This table gives the ionisation energy and minimum direct gap of 8 films that contain silicon. Every value was computed with LDA using VASP 6.6.1. Structures used here were relaxed beforehand with PBE.

```
crystal         crystal structure              film  ionisation energy (eV)  minimum direct gap (eV)
Si3Sn(11-20)                  R3m  12.2 Å, H-capped                     4.7                    0.816
SiGe2Sn(11-20)                R3m   8.4 Å, H-capped                     4.7                    1.075
Si3GeC2(110)               C222_1             9.1 Å                     4.8                    0.755
SiGe(11-20)                  P3m1   6.0 Å, H-capped                     4.9                    1.428
ZnSiN2(11-20)                P3m1             7.7 Å                     5.6                    1.051
Si3N4(0001)                P6_3/m             7.3 Å                     6.0                    1.816
TaSi2BiO8(100)              I-4m2            10.3 Å                     6.9                    2.265
SiGeO4(010)                  Cmmm             6.2 Å                     8.3                    2.228
```

Among all entries, TaSi2BiO8(100) shows the largest minimum direct gap (2.265 eV) and Si3GeC2(110) the smallest (0.755 eV). Sorting by ionisation energy shows a tendency: the higher the ionisation energy, the larger the minimum direct gap, with some departures. For Si3GeC2(110) (ionisation energy 4.8 eV, minimum direct gap 0.755 eV) and SiGe2Sn(11-20) (ionisation energy 4.7 eV, minimum direct gap 1.075 eV), the tendency fails: the higher ionisation energy belongs to Si3GeC2(110), yet its minimum direct gap is smaller.